## Elastic constant C12 and mean nearest-neighbour distance of crystals of space group P3m1

Below are elastic constant C12 and mean nearest-neighbour distance of 9 crystals of space group P3m1. They come from PBE calculations run in the unnamed code.

```
crystal,C12 (GPa),mean nearest-neighbour distance (Å)
Y2AlGaN4,85.2,2.02
AlBN2,167.8,1.66
Zn6TeSe5,39.1,2.50
In2AsP,38.4,2.62
Si2Ge,41.0,2.39
Zn2Hg2SeS3,40.4,2.45
GePbC2,60.8,2.07
In3AsP2,36.9,2.60
GaIn2SbAs2,30.3,2.65
```

For the mean nearest-neighbour distance, AlBN2 marks the low end of the table and GaIn2SbAs2 the high end. The elastic constant C12 and the mean nearest-neighbour distance tend to move in opposite directions. One exception involves In2AsP and In3AsP2. Of the two, In2AsP has the higher elastic constant C12, 38.4 GPa to 36.9 GPa. Its mean nearest-neighbour distance, at 2.62 Å, is larger than the 2.60 Å of In3AsP2. Whether all of these crystals can be made is not shown by the calculations. Some exist only on paper.